Films with (110) faces: minimum direct gap, electron affinity, ionisation energy and surface energy

I calculated the minimum direct gap, electron affinity, ionisation energy and surface energy of 14 films with (110) faces with PBE, using SIESTA, and collected the results in the following table.

| crystal | crystal structure | film | minimum direct gap (eV) | electron affinity (eV) | ionisation energy (eV) | surface energy (J/m²) |
|---|---|---|---|---|---|---|
| SiGeO4(110) | C222_1 | 10.2 Å | 4.0 | 4.4 | 8.3 | 0.9 |
| HfTiO4(110) | I4_1/amd | 9.6 Å | 3.1 | 4.2 | 7.3 | 0.9 |
| Sc2Si2O7(110) | C2/m | 5.1 Å | 3.6 | 3.2 | 6.8 | 1.0 |
| Cs2PbCl6(110) | Fm-3m | 3.8 Å | 1.7 | 5.1 | 6.7 | 0.1 |
| BaWO4(110) | I4_1/amd | 5.7 Å | 4.6 | 2.0 | 6.6 | 0.4 |
| CdS(110) | zinc blende | 6.3 Å | 1.9 | 3.8 | 5.8 | 0.5 |
| SrCl2(110) | fluorite | 7.3 Å | 4.7 | 1.1 | 5.8 | 0.3 |
| GaCuS2(110) | I-42d | 5.7 Å | 1.4 | 4.4 | 5.5 | 0.5 |
| GaP(110) | zinc blende | 7.8 Å | 1.9 | 3.9 | 5.2 | 0.8 |
| ZnSe2(110) | Pa-3 | 9.0 Å | 1.0 | 4.3 | 5.2 | 0.4 |
| InP(110) | zinc blende | 16.8 Å | 1.0 | 4.1 | 5.1 | 0.6 |
| Ba2YTaO6(110) | Fm-3m | 12.0 Å | 2.7 | 2.2 | 4.9 | 1.3 |
| Na2HgO2(110) | I4/mmm | 9.8 Å | 1.8 | 2.8 | 4.5 | 0.3 |
| Al2Ga2PN3(110) | Fmm2 | 11.9 Å | 1.0 | 3.5 | 4.4 | 1.8 |

Al2Ga2PN3(110) had the highest surface energy of all the crystals, 1.8 J/m², whereas the surface energy of Cs2PbCl6(110) was the lowest, 0.1 J/m². The ionisation energy and the surface energy did not appear to be related in any clear way. For Sc2Si2O7(110) and Cs2PbCl6(110), the ionisation energy was nearly equal, 6.8 eV against 6.7 eV, yet the surface energy differed clearly, 1.0 J/m² against 0.1 J/m². For the 3 crystals that contain phosphorus, the mean surface energy came to 1.1 J/m², compared with 0.6 J/m² for all the others.